Crystals of space group Pnnm: density, band gap, effective electron mass and volume per atom

This table gives 13 crystals of space group Pnnm and their density, band gap, effective electron mass and volume per atom. All values come from PBE calculations run in VASP.

| crystal | density (g/cm³) | band gap (eV) | electron mass (mₑ) | volume per atom (Å³) |
|---|---|---|---|---|
| Ga2SiO5 | 4.231 | 3.2 | 0.35 | 12.145 |
| Al2SiO5 | 3.050 | 4.8 | 0.43 | 11.027 |
| AlGaCu2O4 | 5.508 | 1.3 | 0.53 | 10.846 |
| AlInCu2O4 | 5.669 | 1.0 | 0.54 | 12.189 |
| Mg3B2Se6 | 3.907 | 1.3 | 0.63 | 21.961 |
| La4Te3N2 | 5.892 | 0.7 | 0.66 | 30.265 |
| RuAs2 | 8.086 | 0.4 | 0.80 | 17.176 |
| OsP2 | 9.333 | 0.8 | 0.81 | 14.956 |
| MoP2O8 | 3.095 | 1.2 | 0.88 | 13.946 |
| La4S3N2 | 5.225 | 1.2 | 0.94 | 24.004 |
| WP2O8 | 4.035 | 1.7 | 1.04 | 13.985 |
| La4Se3N2 | 5.763 | 1.1 | 1.07 | 26.271 |
| FeS2 | 4.895 | 0.8 | 1.48 | 13.564 |

Of the crystals in the table, Al2SiO5 has the largest band gap, at 4.8 eV. RuAs2 has the smallest, at 0.4 eV. Most crystals with a larger band gap show a lower density.

Ga2SiO5 and MoP2O8 are an exception. Ga2SiO5 has the larger band gap (3.2 eV against 1.2 eV). Yet its density is higher, at 4.231 g/cm³ against 3.095 g/cm³. Only one element changes in the series La4S3N2 1.2 eV, La4Se3N2 1.1 eV, La4Te3N2 0.7 eV. Each step down the group lowers the band gap. The mean band gap is 2.2 eV for the 6 crystals that contain oxygen. It is 0.9 eV for the rest.